Here we have 9 crystals of two elements, and for each one the bulk modulus, maximum zone-centre phonon frequency without LO shift and Debye temperature were calculated with MACE-MPA-0, using MACE.

```
crystal             bulk modulus (GPa)  max. phonon at Γ, no LO shift (cm⁻¹)  elastic Debye temperature (K)
TaCu2 (P6/mmm)                     191                                   230                          325.8
HfS (WC type)                      164                                   272                          396.4
TaAl3 (I4/mmm)                     161                                   366                          533.6
Mn3Si (P6_3/mmc)                   154                                   273                          315.1
Au3Pd (Cu3Au type)                 141                                   152                          183.6
Hf2W (Fmmm)                        140                                   134                          191.7
CoCu3 (R-3m)                       139                                   238                          366.3
Al5Co (P2/m)                       103                                   334                          417.9
GePb (zinc blende)                  30                                   151                          128.9
```

The maximum zone-centre phonon frequency without LO shift and the Debye temperature go the same way on the whole, in that the higher the one, the higher the other, as a rule rather than without fail. The tendency does not hold for every pair. Mn3Si has the higher maximum zone-centre phonon frequency without LO shift (273 cm⁻¹ against 238 cm⁻¹ for CoCu3), yet its Debye temperature of 315.1 K is lower than that of CoCu3, at 366.3 K.